## Bulk modulus, volume per atom, band gap and minimum optical phonon frequency of crystals that contain rubidium

The table below lists bulk modulus, volume per atom, band gap and minimum optical phonon frequency for 7 crystals that contain rubidium. All values were calculated with PBE in VASP.

| crystal | structure | bulk modulus (GPa) | volume per atom (Å³) | band gap (eV) | min. optical phonon at Γ (cm⁻¹) |
|---|---|---|---|---|---|
| RbHgBr3 | cubic perovskite | 23 | 36.0 | 0.0 | 13 |
| RbScPBr | R3m | 33 | 28.7 | 2.1 | 64 |
| Rb3BrCl2 | P-3m1 | 15 | 33.8 | 4.4 | 59 |
| Rb2PtBr6 | Fm-3m | 10 | 34.5 | 1.3 | 15 |
| CsRbH2 | R-3m | 10 | 30.4 | 2.5 | 41 |
| Cs2Rb2PBr | R-3m | 8 | 51.6 | 0.0 | 32 |
| RbKAu2 | Heusler | 13 | 34.8 | 0.1 | 31 |

Crystals with a larger band gap tend to have a smaller volume per atom. For Rb3BrCl2 and RbScPBr the pattern is reversed: Rb3BrCl2 leads in band gap (4.4 eV against 2.1 eV), yet its volume per atom is larger (33.8 Å³ against 28.7 Å³). With PBE, calculated band gaps tend to come out smaller than measured values.